The table lists the elastic constant C13, elastic constant C44, Young's modulus and elastic constant C12 of 11 crystals of space group R3m that contain nitrogen, calculated with PET-OMat-S in UPET 0.3.1.

| crystal | C13 (GPa) | C44 (GPa) | Young's modulus (GPa) | C12 (GPa) |
|---|---|---|---|---|
| HfTa2Nb2N5 | 257.05 | 153 | 214 | 203.1 |
| TaMoN | 205.84 | 67 | 197 | 197.1 |
| GaBN2 | 100.90 | 129 | 309 | 177.9 |
| Hf2TiNb2N5 | 210.79 | 173 | 313 | 166.2 |
| HfNb4C2N3 | 212.60 | 162 | 333 | 159.6 |
| HfTi3CN3 | 156.35 | 170 | 397 | 147.4 |
| HfTi3C3N | 138.61 | 175 | 413 | 138.0 |
| GeSn2N4 | 68.59 | 92 | 265 | 96.9 |
| Ga4InN5 | 68.83 | 78 | 227 | 84.8 |
| AlIn6As2N5 | 67.76 | 25 | 74 | 64.1 |
| In5Sb3N2 | 39.17 | 14 | 29 | 30.7 |

The highest elastic constant C12 in the table belongs to HfTa2Nb2N5 (203.1 GPa), the lowest to In5Sb3N2 (30.7 GPa). Where the elastic constant C13 is higher, the elastic constant C12 is usually higher too. HfNb4C2N3 has a higher elastic constant C13 than TaMoN (212.60 GPa against 205.84 GPa), yet its elastic constant C12 is lower: 159.6 GPa against 197.1 GPa. The 3 crystals that contain indium have a mean elastic constant C12 of 59.9 GPa, the others a mean of 160.8 GPa.